## Computed values of gap between filled and empty levels and change in volume per atom in point defects in crystals that contain carbon

The table lists gap between filled and empty levels and change in volume per atom for 15 point defects in crystals that contain carbon. All values were calculated with HSE06 in the unnamed plane-wave code.

```
crystal	crystal structure	defect	gap between filled and empty levels (eV)	change in volume (%)
LiH3C3N3ClO3	R3m	Br-doped, cell of 56 atoms	6.0	2.466
SiC2N4	Pn-3m	Ge-doped, cell of 56 atoms	4.1	-0.052
Hf2CN4	P-3m1	Zr-doped, cell of 28 atoms	3.5	0.148
AgCSN	Pnnm	25% Se	3.2	2.769
LiC2O2	C2/m	Si-doped, cell of 50 atoms	3.0	1.557
Al4C3	R-3m	Tl-doped, cell of 49 atoms	2.3	1.843
CaC2	C2/m	Ge-doped, cell of 72 atoms	2.1	1.364
Al4CO4	Cmc2_1	3.12% Pb	1.7	1.244
CuBC4N4	P-43m	Pb-doped, cell of 40 atoms	1.4	6.319
CN	Pnnm	Ga-doped, cell of 64 atoms	1.1	3.395
Sc4C3	I-43d	In-doped, cell of 28 atoms	1.1	0.540
SiC	P6_3mc	4.17% Mo	0.9	1.528
Mg2C	antifluorite	6.25% Se	0.8	5.072
Al4SeC2S	I-4	Sb-doped, cell of 64 atoms	0.6	0.956
CdCN2	R-3m	Al-doped, cell of 32 atoms	0.0	-2.869
```

Of all crystals in the table, Pb-doped CuBC4N4 has the largest change in volume per atom, with 6.319 %. Al-doped CdCN2 has the smallest, with -2.869 %. The gap between filled and empty levels does not follow the change in volume per atom in any clear way here.